Here we compare 6 crystals of space group C222 that contain phosphorus. For each one the table gives the bulk modulus, shear modulus and lattice parameter c. The values come from SevenNet-0 calculations in SevenNet.

| crystal | bulk modulus (GPa) | shear modulus (GPa) | c (Å) |
|---|---|---|---|
| In6SbAsP4 | 48 | 19.95 | 6.07 |
| In6P5N | 58 | 22.94 | 5.81 |
| Al4Ga2As4PN | 74 | 27.08 | 5.43 |
| In6AsP5 | 56 | 27.58 | 5.98 |
| Ga6P5N | 72 | 30.12 | 5.37 |
| Al6P5N | 100 | 35.95 | 5.31 |

Al6P5N shows the smallest lattice parameter c, 5.31 Å. In6SbAsP4 shows the largest, 6.07 Å. As a rule, a higher bulk modulus comes with a smaller lattice parameter c. The rule is a tendency, not a law.

An exception is Al4Ga2As4PN against Ga6P5N. Its bulk modulus is higher (74 GPa against 72 GPa), yet its lattice parameter c is larger (5.43 Å against 5.37 Å). Go down the group in the series Al6P5N 5.31 Å, Ga6P5N 5.37 Å, In6P5N 5.81 Å. The lattice parameter c goes up step by step.